This table holds the densities of states near the Fermi level of 19 crystals that contain silicon. The numbers come from r2SCAN calculations run in the unnamed code. Before these calculations, the structures were relaxed with a different method, PBE. The mean atomic mass is taken from the formula. It is not a result of the calculations.

| crystal | structure | mean atomic mass (u) | DOS within 0.2 eV of the Fermi level (states/eV per atom) |
|---|---|---|---|
| Pd3PtSiGe3 | Pm | 95.04 | 0.25 |
| Ba3Al2Si2 | Immm | 74.59 | 0.41 |
| Ni4SiGe | P-6m2 | 55.91 | 0.58 |
| CoNi3Si4 | R3 | 43.42 | 0.26 |
| Si3Ge2PbC2 | Pm | 57.59 | 0.27 |
| Mn2SiGe | P2_1 | 52.65 | 0.30 |
| Al4SiC2 | R-3m | 22.86 | 0.22 |
| PdPt5Si3 | C2 | 129.56 | 0.27 |
| Ni2Pd2Si3Ge | Pm | 60.89 | 0.27 |
| HfTiSi2 | P2_1/m | 70.63 | 0.26 |
| TiTaRu2Si4 | P2/m | 67.91 | 0.49 |
| NbSi2 | Fddd | 49.69 | 0.28 |
| TiNbNi2Si4 | P2/m | 46.31 | 0.51 |
| Ni3PtSiGe3 | Pm | 77.14 | 0.29 |
| Si2GeC | Pmn2_1 | 35.20 | 0.16 |
| Ti2NiSi6 | Immm | 35.88 | 0.52 |
| Si3Ge2Sn2C3 | R3m | 50.30 | 0.09 |
| TaSi3Ge2C2 | Pm | 54.31 | 0.15 |
| TaSi2 | Fddd | 79.04 | 0.25 |

Density of states near the Fermi level and mean atomic mass seem unrelated in this set of crystals. Neither follows the other in a clear way. Some of these crystals are known only on paper. These calculations do not tell us which ones can be made.